# Crystals that contain arsenic: density, formation energy and volume per atom

Listed here are 9 crystals that contain arsenic together with their density, formation energy and volume per atom. The calculations used PBE as implemented in VASP 6.6.1. Unlike the other columns, the mean atomic mass needs no calculation beyond the formula.

| crystal | structure | density (g/cm³) | formation energy (eV/atom) | volume per atom (Å³) | mean atomic mass (u) |
|---|---|---|---|---|---|
| Na3AsP2H18 | P-3m1 | 1.67 | 0.1667 | 9.271 | 9.3 |
| Al2Ga2AsP3 | Pm | 3.48 | -0.4890 | 21.522 | 45.2 |
| Al3GaSbAs2P | Amm2 | 3.86 | -0.3748 | 24.384 | 56.7 |
| Al2Ga4AsN5 | P3m1 | 4.83 | -0.6024 | 13.703 | 39.8 |
| AlIn2As3 | Cmc2_1 | 4.86 | -0.3045 | 27.396 | 80.2 |
| AlGa2InAs2N2 | Pm | 5.27 | -0.2157 | 18.077 | 57.4 |
| Ga3InAsN3 | P3m1 | 5.91 | -0.0662 | 15.494 | 55.1 |
| HgSiBiAs | R3m | 7.07 | 0.3123 | 30.097 | 128.1 |
| Sr4Pd8BiSbAs4P2 | I4mm | 7.47 | -0.7310 | 21.058 | 94.7 |

On the whole, volume per atom follows mean atomic mass: where the mean atomic mass is higher, the volume per atom tends to be larger. AlGa2InAs2N2 and Al2Ga2AsP3 go against this: AlGa2InAs2N2 has the higher mean atomic mass of the two (57.4 u against 45.2 u), yet its volume per atom is smaller, 18.077 Å³ against 21.522 Å³.

Not every crystal listed is known to be makeable. Calculations of this kind cannot decide that, and some exist only on paper.